This table holds the lattice parameter a and density that I calculated for 7 crystals of space group P4mm that contain ruthenium. The calculations were done with PBEsol in the unnamed code. I note that calculations like these cannot tell which of the crystals can be made. Some of them exist only on paper.

```
crystal    a (Å)  density (g/cm³)
GaCoCuRu   2.926            10.04
TiTaAlRu   2.939             9.48
TaNbRu2    3.030            12.69
TiTaNbRu3  3.046            11.49
ZrTaNbRu3  3.101            11.57
HfTaNbRu3  3.109            13.20
NbCuPtRu   3.204            13.03
```

I find the highest density for HfTaNbRu3 (13.20 g/cm³) and the lowest for TiTaAlRu (9.48 g/cm³). Sorting by lattice parameter a shows a tendency: the crystals with a larger lattice parameter a mostly have a higher density. TiTaAlRu and GaCoCuRu are an exception. TiTaAlRu has the larger lattice parameter a (2.939 Å against 2.926 Å). Yet its density is lower, at 9.48 g/cm³ against 10.04 g/cm³. The series TiTaNbRu3 11.49 g/cm³, ZrTaNbRu3 11.57 g/cm³, HfTaNbRu3 13.20 g/cm³ shows the density rising at each step down the group.